# Ionisation energy, electron affinity and minimum direct gap of films with (11-20) faces

Here are 10 films with (11-20) faces. The columns show ionisation energy, electron affinity and minimum direct gap. These are calculated values. The method is PBEsol+D3(BJ), and the program is SIESTA. These calculations used fixed structures. They had been relaxed earlier with r2SCAN.

| crystal | crystal structure | film | ionisation energy (eV) | electron affinity (eV) | minimum direct gap (eV) |
|---|---|---|---|---|---|
| GaInS3(11-20) | R3c | 6.4 Å | 5.99 | 4.8 | 1.2 |
| Al3GaP2N2(11-20) | P3m1 | 8.7 Å | 5.01 | 4.0 | 1.0 |
| ZnSiO3(11-20) | R3m | 11.0 Å | 6.83 | 4.0 | 3.0 |
| Cd4HgS5(11-20) | R3m | 6.2 Å | 5.67 | 3.9 | 1.7 |
| InCdSbS(11-20) | R3m | 6.6 Å | 5.05 | 3.8 | 1.3 |
| In5Sb2AsP2(11-20) | R3m | 8.7 Å | 4.81 | 3.8 | 1.0 |
| AlIn2P2N(11-20) | P3m1 | 3.8 Å | 5.48 | 3.6 | 2.0 |
| MgSiO3(11-20) | R3c | 9.7 Å | 6.41 | 2.9 | 3.5 |
| KIO3(11-20) | R3m | 6.2 Å | 6.16 | 2.8 | 3.3 |
| Ge(11-20) | P6_3/mmc | 6.0 Å, H-capped | 4.86 | 2.7 | 2.5 |

A higher ionisation energy mostly goes with a larger minimum direct gap. The link is not strict. GaInS3(11-20) and Ge(11-20) break this trend. GaInS3(11-20) has the higher ionisation energy of the two, 5.99 eV against 4.86 eV. Yet its minimum direct gap is smaller: 1.2 eV against 2.5 eV.